Calculations with rVV10 in Quantum ESPRESSO give the density of states near the Fermi level and mean nearest-neighbour distance of the 9 crystals that contain tungsten listed here. The mean atomic mass follows from the formula alone and does not come from the calculations.

| crystal | mean atomic mass (u) | DOS within 0.2 eV of the Fermi level (states/eV per atom) | mean nearest-neighbour distance (Å) |
|---|---|---|---|
| NbW7 (Im-3m) | 172.5 | 0.44 | 2.781 |
| W7Mo (Im-3m) | 172.9 | 0.47 | 2.767 |
| AlW3 (Pm-3n) | 144.6 | 0.42 | 2.585 |
| TaWMoS6 (P3m1) | 72.6 | 0.28 | 2.458 |
| WS2 (P6_3mc) | 82.7 | 0.40 | 2.454 |
| WMoS6 (Amm2) | 59.0 | 0.33 | 2.253 |
| Ta2WN3 (P-6) | 98.0 | 0.41 | 2.092 |
| WN (wurtzite) | 98.9 | 0.73 | 2.017 |
| WO2 (rutile) | 71.9 | 0.28 | 1.994 |

- The 3 crystals that contain sulfur have a mean density of states near the Fermi level of 0.34 states/eV per atom, compared with 0.46 states/eV per atom for the others.
- Crystals with a higher density of states near the Fermi level tend to have a higher mean atomic mass as well.
- One counterexample is WN, whose density of states near the Fermi level of 0.73 states/eV per atom is higher than that of NbW7 (0.44 states/eV per atom), although its mean atomic mass, 98.9 u, is lower than the 172.5 u of NbW7.